This table gives calculated maximum zone-centre phonon frequency without LO shift, band gap and density for 15 crystals of space group P2_1/m. The calculations used PBEsol and were run in the unnamed code. As a quantity determined by the formula, the mean atomic mass is not among the calculated results.

| crystal | max. phonon at Γ, no LO shift (cm⁻¹) | band gap (eV) | density (g/cm³) | mean atomic mass (u) |
|---|---|---|---|---|
| In3BiS6 | 333 | 1.5 | 5.39 | 74.58 |
| SiGeSn2 | 365 | 0.0 | 5.07 | 84.53 |
| PdPtSi2 | 394 | 0.0 | 10.09 | 89.42 |
| CoNiSiGe | 411 | 0.0 | 7.35 | 54.59 |
| PtIrSi2 | 444 | 0.0 | 12.70 | 110.87 |
| Ti2SiGe | 455 | 0.0 | 5.42 | 49.11 |
| SiSn2C | 707 | 0.0 | 5.48 | 69.38 |
| Ti2BC | 768 | 0.0 | 4.78 | 29.64 |
| BaTiO3 | 813 | 4.0 | 4.44 | 46.64 |
| SrTiO3 | 833 | 4.0 | 3.78 | 36.70 |
| GeSO3 | 919 | 3.1 | 3.37 | 30.54 |
| KClO3 | 968 | 5.4 | 2.34 | 24.51 |
| La2Si2O7 | 1001 | 4.9 | 4.61 | 40.54 |
| Y2Si2O7 | 1027 | 5.2 | 4.10 | 31.45 |
| Sc2Si2O7 | 1035 | 4.6 | 3.50 | 23.46 |

As a rule, though with some exceptions, the maximum zone-centre phonon frequency without LO shift is lower for crystals whose mean atomic mass is higher. Against this tendency, the maximum zone-centre phonon frequency without LO shift of La2Si2O7 is higher than that of Ti2BC, 1001 cm⁻¹ as opposed to 768 cm⁻¹, even though La2Si2O7 has the higher mean atomic mass of the two (40.54 u as opposed to 29.64 u). The highest maximum zone-centre phonon frequency without LO shift belongs to Sc2Si2O7 (1035 cm⁻¹), the lowest to In3BiS6 (333 cm⁻¹).